Here are 8 films with (110) faces that contain germanium, each with its surface energy and mean nearest-neighbour distance. None of these numbers is measured. They come from PET-OMat-S calculations that I ran in UPET 0.3.1.

```
crystal	crystal structure	film	surface energy (J/m²)	mean nearest-neighbour distance (Å)
GeN2(110)	Pa-3	8.3 Å	2.0	1.594
CdGeP2(110)	I-42d	4.0 Å	0.5	2.328
CoNiSiGe(110)	Pmm2	8.9 Å	1.0	2.346
HfTiSi2Ge2(110)	F222	6.4 Å	1.4	2.521
TiTaSi2Ge2(110)	F222	8.4 Å	2.0	2.559
MoSiGe(110)	I4mm	9.2 Å	1.7	2.588
AlGeAsSe(110)	P4/mmm	16.4 Å	0.2	2.623
ZrSiGe(110)	F222	8.9 Å	1.7	2.645
```

Knowing the surface energy of a crystal in this table does not help much in guessing its mean nearest-neighbour distance. The largest mean nearest-neighbour distance in the table belongs to ZrSiGe(110), at 2.645 Å, and the smallest to GeN2(110), at 1.594 Å.